In the following table, 11 crystals that contain platinum are compared by their degree of spin polarisation near the Fermi level, maximum atomic spin moment, density of states near the Fermi level and Fermi velocity, as calculated with PBE in FLEUR MaX-R8.1.

| crystal | structure | degree of spin polarisation (%) | max. spin moment of an atom (μB) | DOS within 0.2 eV of the Fermi level (states/eV per atom) | mean Fermi velocity (×10⁵ m/s) |
|---|---|---|---|---|---|
| FeNiPt | P3m1 | 58.7 | 2.87 | 0.9 | 3.9 |
| Mn3Pt | Cu3Au type | 16.0 | 0.74 | 1.2 | 3.6 |
| Mn2ZnPt | P4mm | 50.9 | 3.17 | 0.6 | 3.1 |
| Ni3Pt | Cmmm | 70.8 | 0.80 | 1.6 | 2.4 |
| CoPdPt | I4mm | 63.2 | 2.05 | 1.0 | 3.9 |
| FePt3 | Cu3Au type | 34.6 | 3.27 | 1.1 | 3.2 |
| CoNiPt2 | Pmmm | 56.7 | 2.00 | 1.2 | 3.1 |
| Ni2Pt | Immm | 72.2 | 0.74 | 1.5 | 2.7 |
| FePt | WC type | 54.5 | 2.92 | 0.8 | 3.8 |
| Co2NiPt | Cmmm | 70.2 | 1.81 | 1.1 | 3.1 |
| Ni3Pt | P2/m | 55.6 | 0.71 | 1.4 | 2.8 |

Among these crystals, FePt3 shows the largest maximum atomic spin moment (3.27 μB), while Ni3Pt (P2/m) shows the smallest (0.71 μB). In most cases, a crystal with a larger maximum atomic spin moment than another has the lower density of states near the Fermi level of the two. Compared with FeNiPt, FePt3 has a larger maximum atomic spin moment (3.27 μB versus 2.87 μB) but a higher density of states near the Fermi level (1.1 states/eV per atom versus 0.9 states/eV per atom), contrary to the general pattern. Averaged over the 3 crystals that contain iron, the maximum atomic spin moment is 3.02 μB. The remaining crystals give a mean of 1.50 μB.